We calculate the density of states near the Fermi level and work function of 10 films with (001) faces that contain germanium with PBE, using SIESTA, and collect the results below. We relax all structures with PBEsol before these calculations.

```
crystal         crystal structure    film  DOS within 0.2 eV of the Fermi level (states/eV per atom)  work function (eV)
MgMnGe(001)                P4/nmm  12.9 Å                                                        0.6                3.02
TiGe2(001)                   Fddd  10.9 Å                                                        0.7                3.83
MoGe(001)                   P2_13   7.4 Å                                                        0.7                4.02
Ta3Si2Ge4(001)               C222  20.0 Å                                                        0.6                4.17
Ni2SiGe(001)               P2_1/m  11.3 Å                                                        0.4                4.25
TaGe2(001)                   Fddd   8.9 Å                                                        0.8                4.29
NiRuGe2(001)                 P2_1   9.5 Å                                                        0.6                4.34
CoNiSiGe(001)                P2_1  13.6 Å                                                        0.5                4.35
MnAlGe(001)                P4/nmm  11.7 Å                                                        0.5                4.46
TiSiGe(001)                  P2/c   6.0 Å                                                        0.7                4.49
```

TiSiGe(001) has the largest work function in the table, at 4.49 eV, and MgMnGe(001) the smallest, at 3.02 eV. We see no clear trend linking the density of states near the Fermi level to the work function in these data.